### Chromium-doped crystals that contain nitrogen: change in volume per atom and density of states near the Fermi level

Here are 6 chromium-doped crystals that contain nitrogen, each with its change in volume per atom and density of states near the Fermi level. The numbers come from calculations with r2SCAN, run in the unnamed plane-wave code.

```
crystal     crystal structure                      defect  change in volume (%)  DOS within 0.4 eV of the Fermi level (states/eV per atom)
NbN                   WC type  Cr-doped, cell of 36 atoms                −1.319                                                       0.11
HfNb3Mo2N6               P3m1  Cr-doped, cell of 48 atoms                −0.026                                                       0.33
TiN                 rock salt  Cr-doped, cell of 32 atoms                −0.316                                                       0.40
WN                    WC type  Cr-doped, cell of 36 atoms                −0.426                                                       0.48
W3Mo2N5                    Cm  Cr-doped, cell of 30 atoms                −0.560                                                       0.48
MoN                   WC type  Cr-doped, cell of 36 atoms                −0.456                                                       0.52
```

Sorting the crystals by change in volume per atom does not sort them by density of states near the Fermi level in any recognisable way. Cr-doped HfNb3Mo2N6 has the largest change in volume per atom in the table. The smallest belongs to Cr-doped NbN.